**Calculated ionisation energy, band gap and electron affinity for films that contain chlorine**

We run PBEsol calculations in Quantum ESPRESSO 7.5 on 14 films that contain chlorine and collect their ionisation energy, band gap and electron affinity in the table below.

<table>
<tr><th>crystal</th><th>crystal structure</th><th>film</th><th>ionisation energy (eV)</th><th>band gap (eV)</th><th>electron affinity (eV)</th></tr>
<tr><td>Si2Ge2Cl(010)</td><td>–</td><td>13 Å, H-capped, Cl at the surface</td><td>5.6</td><td>0.2</td><td>5.3</td></tr>
<tr><td>Si3Cl(111)</td><td>–</td><td>9 Å, H-capped, Cl at the surface</td><td>5.7</td><td>0.8</td><td>4.8</td></tr>
<tr><td>CuAgCl2(001)</td><td>–</td><td>11 Å, Cu at the surface</td><td>5.2</td><td>0.4</td><td>4.8</td></tr>
<tr><td>Al2Ga2P3Cl3(100)</td><td>–</td><td>10 Å, P at the surface</td><td>5.5</td><td>1.3</td><td>4.2</td></tr>
<tr><td>LiCuCl2(110)</td><td>–</td><td>7 Å, Cu at the surface</td><td>5.5</td><td>1.5</td><td>4.0</td></tr>
<tr><td>K2SeCl2O5(010)</td><td>–</td><td>11 Å, Se at the surface</td><td>5.9</td><td>2.4</td><td>3.6</td></tr>
<tr><td>LiInCl2(001)</td><td>–</td><td>9 Å, Li at the surface</td><td>5.9</td><td>2.4</td><td>3.5</td></tr>
<tr><td>CsCrCl3(100)</td><td>C2/m</td><td>6.2 Å</td><td>3.1</td><td>0.2</td><td>2.9</td></tr>
<tr><td>Rb2CaH3Cl(001)</td><td>–</td><td>15 Å, Cl at the surface</td><td>5.1</td><td>3.4</td><td>1.8</td></tr>
<tr><td>BaCl2(111)</td><td>fluorite</td><td>8.4 Å</td><td>7.1</td><td>5.4</td><td>1.6</td></tr>
<tr><td>CsRbCl2(10-10)</td><td>P-3m1</td><td>4.0 Å</td><td>6.0</td><td>4.6</td><td>1.5</td></tr>
<tr><td>BaHCl(100)</td><td>–</td><td>9 Å, Ba at the surface</td><td>4.8</td><td>3.5</td><td>1.3</td></tr>
<tr><td>Na4H2ClF(11-20)</td><td>–</td><td>7 Å, F at the surface</td><td>4.0</td><td>2.9</td><td>1.1</td></tr>
<tr><td>Rb4HCl3(110)</td><td>P4/mmm</td><td>6.5 Å</td><td>4.0</td><td>3.0</td><td>0.9</td></tr>
</table>

If we compare any two crystals, the one with the larger electron affinity most often has the smaller band gap. BaCl2(111) breaks this: its electron affinity is 1.6 eV against 0.9 eV for Rb4HCl3(110), so it has the larger electron affinity, yet its band gap of 5.4 eV is larger than the 3.0 eV of Rb4HCl3(110). Now look at Al2Ga2P3Cl3(100) and CsCrCl3(100), which give another exception. The electron affinity of Al2Ga2P3Cl3(100) is larger (4.2 eV versus 2.9 eV), but its band gap comes out larger than that of CsCrCl3(100) (1.3 eV versus 0.2 eV). If we split the table, the 3 crystals that contain rubidium average 3.7 eV in band gap, while the rest average 1.9 eV.